Calculated transverse speed of sound and Poisson's ratio for crystals of space group Pm that contain oxygen

The transverse speed of sound and Poisson's ratio of 11 crystals of space group Pm that contain oxygen, calculated at the MACE-MPA-0 level with MACE, are listed in the table.

```
crystal     transverse speed of sound (km/s)  Poisson's ratio
HfSi2GeO8                                4.8            0.245
MgZnCd2S3O                               2.0            0.344
HfTi2VO8                                 2.6            0.396
LuYSc2O6                                 3.3            0.320
Zn2CdSnO4                                1.4            0.414
YAl3O6                                   3.7            0.307
MgCdCu2O4                                2.1            0.402
La2LuAlO6                                2.5            0.333
MgZn4Cd3O8                               2.3            0.377
ZnCdSn2O4                                1.6            0.368
ZrSi2GeO8                                5.2            0.253
```

A broad inverse correlation between Poisson's ratio and transverse speed of sound is observed, with a higher Poisson's ratio mostly going together with a lower transverse speed of sound. One counterexample is found in HfTi2VO8, whose Poisson's ratio is higher than that of MgZnCd2S3O (0.396 against 0.344) while its transverse speed of sound is higher (2.6 km/s against 2.0 km/s). A mean Poisson's ratio of 0.381 is found for the 5 crystals that contain cadmium, and of 0.309 for the others.